Listed below are 8 point defects in crystals that contain nitrogen with their distance to the site's neighbours, substitution energy and maximum gap near the Fermi level, as computed with PBE in VASP 6.6.1.

| crystal | crystal structure | defect | mean distance to neighbours (Å) | substitution energy (eV) | max. gap near the Fermi level (eV) |
|---|---|---|---|---|---|
| Al2GaN3 | R3 | B-doped, cell of 48 atoms | 1.67 | 0.190 | 3.3 |
| BN | wurtzite | P-doped, cell of 36 atoms | 1.79 | 6.320 | 4.2 |
| Si2GeN4 | Cc | O-doped, cell of 28 atoms | 1.88 | 0.496 | 2.8 |
| SiGeSnN4 | Pm | Ga-doped, cell of 28 atoms | 1.89 | −0.551 | 1.8 |
| ScGaN2 | R-3m | Mg-doped, cell of 28 atoms | 2.23 | −0.638 | 1.6 |
| YSc2AlN4 | P2/m | Zr-doped, cell of 32 atoms | 2.23 | −0.967 | 0.3 |
| TiHgN2 | P3m1 | O-doped, cell of 36 atoms | 2.24 | −2.251 | 0.9 |
| GaAlN2 | R3m | Pb-doped, cell of 28 atoms | 2.27 | 4.405 | 1.3 |

The table shows a tendency for the maximum gap near the Fermi level and the distance to the site's neighbours to vary in opposite directions. Pb-doped GaAlN2 departs from this tendency: its maximum gap near the Fermi level is larger than that of Zr-doped YSc2AlN4 (1.3 eV against 0.3 eV), yet its distance to the site's neighbours is larger (2.27 Å against 2.23 Å). P-doped BN has the largest maximum gap near the Fermi level in the table, 4.2 eV. The smallest value, 0.3 eV, belongs to Zr-doped YSc2AlN4.